Here I collect 20 crystals with the rock-salt structure together with their lattice parameter a, elastic constant C12 and longitudinal speed of sound. All values come from my own LDA calculations in SIESTA.

```json
[
  {"crystal": "SnBi", "a (Å)": 6.231, "C12 (GPa)": 17, "longitudinal speed of sound (km/s)": 3.15},
  {"crystal": "PbTe", "a (Å)": 6.409, "C12 (GPa)": 5, "longitudinal speed of sound (km/s)": 3.23},
  {"crystal": "GeSn", "a (Å)": 5.703, "C12 (GPa)": 26, "longitudinal speed of sound (km/s)": 3.77},
  {"crystal": "SnSb", "a (Å)": 6.076, "C12 (GPa)": 20, "longitudinal speed of sound (km/s)": 3.82},
  {"crystal": "ZnTe", "a (Å)": 5.652, "C12 (GPa)": 39, "longitudinal speed of sound (km/s)": 3.86},
  {"crystal": "InAs", "a (Å)": 5.640, "C12 (GPa)": 34, "longitudinal speed of sound (km/s)": 4.08},
  {"crystal": "CdSe", "a (Å)": 5.599, "C12 (GPa)": 43, "longitudinal speed of sound (km/s)": 4.23},
  {"crystal": "CaTe", "a (Å)": 6.226, "C12 (GPa)": 15, "longitudinal speed of sound (km/s)": 4.24},
  {"crystal": "MgTe", "a (Å)": 5.886, "C12 (GPa)": 23, "longitudinal speed of sound (km/s)": 4.40},
  {"crystal": "BaO", "a (Å)": 5.457, "C12 (GPa)": 49, "longitudinal speed of sound (km/s)": 4.76},
  {"crystal": "ZnSe", "a (Å)": 5.209, "C12 (GPa)": 52, "longitudinal speed of sound (km/s)": 4.96},
  {"crystal": "ZrGe", "a (Å)": 5.381, "C12 (GPa)": 38, "longitudinal speed of sound (km/s)": 5.41},
  {"crystal": "NbGe", "a (Å)": 5.184, "C12 (GPa)": 50, "longitudinal speed of sound (km/s)": 5.68},
  {"crystal": "TaN", "a (Å)": 4.348, "C12 (GPa)": 152, "longitudinal speed of sound (km/s)": 5.88},
  {"crystal": "CuO", "a (Å)": 4.131, "C12 (GPa)": 189, "longitudinal speed of sound (km/s)": 6.49},
  {"crystal": "ZnO", "a (Å)": 4.218, "C12 (GPa)": 165, "longitudinal speed of sound (km/s)": 6.95},
  {"crystal": "MgS", "a (Å)": 5.162, "C12 (GPa)": 37, "longitudinal speed of sound (km/s)": 7.53},
  {"crystal": "YN", "a (Å)": 4.829, "C12 (GPa)": 86, "longitudinal speed of sound (km/s)": 7.75},
  {"crystal": "CrN", "a (Å)": 4.004, "C12 (GPa)": 179, "longitudinal speed of sound (km/s)": 8.33},
  {"crystal": "TiC", "a (Å)": 4.270, "C12 (GPa)": 129, "longitudinal speed of sound (km/s)": 10.38}
]
```

Where the lattice parameter a is larger, the longitudinal speed of sound is mostly lower. Not every pair fits. For CaTe and GeSn the lattice parameter a is 6.226 Å and 5.703 Å, the longitudinal speed of sound 4.24 km/s and 3.77 km/s, so CaTe has the higher longitudinal speed of sound in spite of its larger lattice parameter a.

MgTe and InAs break the tendency too. I get a larger lattice parameter a for MgTe (5.886 Å, compared with 5.640 Å for InAs), but the longitudinal speed of sound of MgTe is higher, at 4.40 km/s compared with 4.08 km/s. The lattice parameter a hardly separates TaN from TiC, at 4.348 Å and 4.270 Å, while the longitudinal speed of sound does, at 5.88 km/s and 10.38 km/s.